For 16 crystals of the CsCl type, the Fermi velocities were calculated with SCAN in GPAW 26.7.0. The values are given below. The calculations used structures previously relaxed with PBEsol. The mean atomic mass is not a calculated result. It follows from the formula.

| crystal | mean atomic mass (u) | mean Fermi velocity (×10⁵ m/s) |
|---|---|---|
| CdAu | 155 | 15.7 |
| MgAu | 111 | 13.8 |
| NiSi | 43 | 7.3 |
| CoOs | 125 | 5.8 |
| InCo | 87 | 5.7 |
| NbCo | 76 | 5.5 |
| CoPt | 127 | 4.9 |
| TaCo | 120 | 4.9 |
| CoPd | 83 | 4.3 |
| CoSi | 44 | 4.0 |
| InRh | 109 | 4.0 |
| FePt | 125 | 3.9 |
| TiNi | 53 | 3.7 |
| FePd | 81 | 3.7 |
| FeNi | 57 | 3.3 |
| LuY | 132 | 2.9 |

The Fermi velocity does not follow the mean atomic mass in any clear way here. A clear difference in the Fermi velocity (13.8 ×10⁵ m/s against 4.0 ×10⁵ m/s) is found between MgAu and InRh, despite almost equal mean atomic masses (111 u against 109 u).